Listed here are 6 crystals of three elements with their volume per atom, minimum optical phonon frequency and effective hole mass, calculated with PBEsol in VASP.

```
crystal   structure  volume per atom (Å³)  min. optical phonon at Γ (cm⁻¹)  hole mass (mₑ)
Li3AsO4      I4/mmm                   8.3                           -209.8            1.32
TaAu3S4       P-43m                  25.2                             28.1            0.49
MgCd2Se3       Imm2                  27.5                             40.4            0.29
Zr2SN2     P6_3/mmc                  14.2                             73.6            0.45
Y3InN4       I4/mmm                  13.9                            120.0            0.32
Si5PbC6        P31m                  11.4                            156.3            0.65
```

- The volume per atom is largest for MgCd2Se3 and smallest for Li3AsO4.
- In general, a larger effective hole mass goes with a smaller volume per atom, with some exceptions.
- TaAu3S4 and Y3InN4 go against this tendency. The effective hole mass of TaAu3S4 is larger (0.49 mₑ against 0.32 mₑ), yet its volume per atom is larger (25.2 Å³ against 13.9 Å³).

We report imaginary phonon frequencies as negative values. Their presence indicates that the structure does not remain stable in this form.